This table holds calculated values of the defect formation energy and gap between filled and empty levels for 8 point defects in crystals that contain zinc. All calculations used PBE and were run in GPAW 26.7.0.

| crystal | crystal structure | defect | defect formation energy (eV) | gap between filled and empty levels (eV) |
|---|---|---|---|---|
| MgZnGe2O6 | Pmc2_1 | Mg-on-Zn antisite, cell of 40 atoms | -2.81 | 2.35 |
| ZnS | P6_3mc | S vacancy (site 2 of 3), cell of 35 atoms | 1.93 | 1.84 |
| Zn3Cd2SeS4 | R3m | Zn-on-Cd antisite (site 2 of 2), cell of 30 atoms | -0.38 | 1.18 |
| ZnGeAs2 | I-42d | O interstitial, cell of 33 atoms | -1.04 | 0.10 |
| ZnO | rock salt | Zn vacancy, cell of 31 atoms | 3.69 | 0.00 |
| Zn2Cd3SeS4 | R3m | Zn vacancy (next to 3 S and 1 Se), cell of 29 atoms | 3.54 | 0.00 |
| Zn2Cd3HgSe6 | P3m1 | Cd vacancy (site 3 of 3), cell of 35 atoms | 3.18 | 0.00 |
| Mg2ZnAsP | P3m1 | P vacancy, cell of 29 atoms | 2.75 | 0.00 |

Of all entries, the Zn vacancy in ZnO has the highest defect formation energy (3.69 eV), while the Mg-on-Zn antisite in MgZnGe2O6 has the lowest (-2.81 eV). In most cases, the crystal with the higher defect formation energy has the smaller gap between filled and empty levels. An example that does not fit is the S vacancy in ZnS, whose defect formation energy (1.93 eV) is higher than that of the O interstitial in ZnGeAs2 (-1.04 eV), although its gap between filled and empty levels (1.84 eV) is larger than that of the O interstitial in ZnGeAs2 (0.10 eV).

Keep in mind that these are neutral defects, and that their energies assume atoms are exchanged with the pure elements.